Crystals of two elements and their maximum zone-centre phonon frequency without LO shift and mean nearest-neighbour distance

Using the unnamed code at the PBE+U level, we obtain the maximum zone-centre phonon frequency without LO shift and mean nearest-neighbour distance for 6 crystals of two elements. The table below summarizes them. The mean atomic mass does not come from the calculations. It follows directly from the formula.

| crystal | structure | mean atomic mass (u) | max. phonon at Γ, no LO shift (cm⁻¹) | mean nearest-neighbour distance (Å) |
|---|---|---|---|---|
| Li2O | Pn-3m | 10 | 719 | 1.804 |
| ScCd | CsCl type | 79 | 167 | 3.068 |
| NdS | rock salt | 88 | 254 | 2.872 |
| NdSe | rock salt | 112 | 175 | 2.989 |
| GdCd | CsCl type | 135 | 106 | 3.277 |
| Na2O | Pn-3m | 21 | 413 | 2.185 |

Each step up in the maximum zone-centre phonon frequency without LO shift is a step down in the mean nearest-neighbour distance, so the two orders are mirror images.